Below are the layer spacing and effective electron mass of 6 sheets that contain chlorine. These were computed, not measured. We used PBE+D3(BJ) as run in VASP.

| crystal | form | layer spacing (Å) | electron mass (mₑ) |
|---|---|---|---|
| MgZnCl4 | 3 layers | 5.88 | 0.427 |
| MgCd2Cl6 | 2 layers | 5.90 | 0.430 |
| Mg2ZnCl6 | 2 layers | 5.89 | 0.578 |
| ScCl3 | 4 layers | 5.89 | 2.255 |
| CdCl2 | 3 layers | 5.88 | 0.394 |
| BiTeCl | 3 layers | 6.27 | 0.197 |

Effective electron mass and layer spacing showed no clear relation in this table.